### Calculated mean nearest-neighbour distance, formation energy and density for crystals that contain rhodium

This table gives the mean nearest-neighbour distance, formation energy and density of 9 crystals that contain rhodium. The values are results of calculations with revPBE in SIESTA 5.4.2. The column for mean atomic mass is taken from the formula alone, not from the calculations.

| crystal | mean atomic mass (u) | mean nearest-neighbour distance (Å) | formation energy (eV/atom) | density (g/cm³) |
|---|---|---|---|---|
| PtRh (R-3m) | 149 | 2.7664 | 0.0004 | 16.4 |
| RhRu2 (C2/c) | 102 | 2.6749 | 0.0035 | 12.0 |
| Co9RhIr2 (P-62m) | 85 | 2.5255 | 0.0398 | 11.4 |
| Co9Rh2Ir (P-62m) | 77 | 2.5226 | 0.0377 | 10.5 |
| ZrRh (CsCl type) | 97 | 2.8662 | -0.7734 | 8.9 |
| AlRh (CsCl type) | 65 | 2.6109 | -1.0892 | 7.9 |
| Al2RhRu (P4/mmm) | 64 | 2.6019 | -0.9064 | 7.8 |
| Al2NiRh (P4/mmm) | 54 | 2.5481 | -0.8600 | 6.9 |
| Al8PtRh2Ru (C2/m) | 60 | 2.5540 | -0.6072 | 5.6 |

Of all entries, PtRh has the highest density (16.4 g/cm³). At the other end stands Al8PtRh2Ru, with 5.6 g/cm³. On the whole, the density is higher where the mean atomic mass is higher. This is a tendency, not a law. Not every pair follows this. ZrRh has a mean atomic mass of 97 u, and Co9RhIr2 one of 85 u. The density of ZrRh is lower, however, at 8.9 g/cm³ compared with 11.4 g/cm³. Why is ZrRh less dense than Co9RhIr2, when its atoms are heavier? The answer lies in the volume per atom, 18.1 Å³ for ZrRh and 12.3 Å³ for Co9RhIr2. Density is mean atomic mass divided by this volume. Consider the 4 crystals that contain aluminium. Their mean density is 7.0 g/cm³. The remaining crystals average 11.8 g/cm³.